**Exercise: formation energy, mean nearest-neighbour distance and band gap for a set of crystals that contain cadmium**

Consider the following 20 crystals that contain cadmium. Their formation energy, mean nearest-neighbour distance and band gap were calculated using SIESTA 5.4.2 at the LDA level, and the results are given in the table.

```
crystal,formation energy (eV/atom),mean nearest-neighbour distance (Å),band gap (eV)
CdSn3Te4 (P-43m),0.066,2.8913,0.0
MgCdSn2Se4 (P2/m),-0.675,2.8263,0.0
ZnCd2Hg2Te5 (Imm2),-0.202,2.7437,0.2
BaCd2P2 (P-3m1),-0.645,2.7301,0.7
Cd3Pd3Sb2 (Pm),-0.244,2.7273,0.0
CsCd4P3 (R-3m),-0.195,2.6731,0.0
Li2CdAg3 (P-3m1),-0.216,2.6445,0.0
Cd4GeTe2S3 (I4mm),-0.438,2.6133,0.0
CdHgTeS (P3m1),-0.302,2.5708,0.0
MgCdTeS (R3m),-0.758,2.5337,0.6
MgCdSeS (P3m1),-0.994,2.4888,1.7
Be2Cd4Te3Se3 (P3m1),-0.276,2.4789,0.3
CaMg2CdS4 (Cm),-1.451,2.4718,2.6
MgZnCd2S4 (Pm),-1.005,2.3815,1.8
ZnCd3S4 (P-43m),-0.801,2.3738,1.4
Zn4CdSe2S3 (R3m),-0.701,2.3566,1.4
Sr2CdPdO4 (P4/mmm),-1.894,2.1139,0.0
Ga2Cd3O6 (R3m),-1.684,2.0476,0.0
MgZn2Cd3O6 (P31m),-1.667,1.9999,0.3
CdCu2O4 (I4_1/a),-0.947,1.8993,0.2
```

Looking down the mean nearest-neighbour distance column, the values run from 1.8993 Å for CdCu2O4 up to 2.8913 Å for CdSn3Te4. Crystals with a higher formation energy tend, on the whole, to have a larger mean nearest-neighbour distance as well. Compare Li2CdAg3 with MgCdSn2Se4. The formation energy of Li2CdAg3 is higher (−0.216 eV/atom against −0.675 eV/atom), while its mean nearest-neighbour distance is smaller (2.6445 Å against 2.8263 Å). A further case runs against the trend. For Zn4CdSe2S3 the formation energy is −0.701 eV/atom and for MgCdSeS it is −0.994 eV/atom, so Zn4CdSe2S3 has the higher formation energy. Even so, the mean nearest-neighbour distance of Zn4CdSe2S3, 2.3566 Å, is smaller than the 2.4888 Å of MgCdSeS.

It should be borne in mind that such calculations cannot tell us whether every one of these crystals can be made. Some exist only on paper.